Table of volumes per atom for crystals of space group R-3m

What follows is a table of volumes per atom for 9 crystals of space group R-3m, computed with UPET 0.3.1 at the PET-OMat-S level. Unlike the other columns, the mean atomic mass is not calculated in these runs. It is derived from the formula alone.

```
crystal  volume per atom (Å³)  mean atomic mass (u)
CuAuBr2                21.774                105.08
Ti6NbN7                 9.816                 34.15
CrPdO2                 11.860                 47.60
NaLuS2                 21.953                 65.52
InP                    26.650                 72.90
Rb2O                   34.139                 62.31
Rh4SbAs                17.053                101.39
KYO2                   16.395                 40.00
ZrTi3N4                10.246                 36.36
```

Across the table, crystals with a higher mean atomic mass tend to have a larger volume per atom as well, although the trend is not strict. An example that runs the other way is CuAuBr2, whose mean atomic mass of 105.08 u is higher than the 62.31 u of Rb2O, while its volume per atom, 21.774 Å³, is smaller than the 34.139 Å³ found for Rb2O.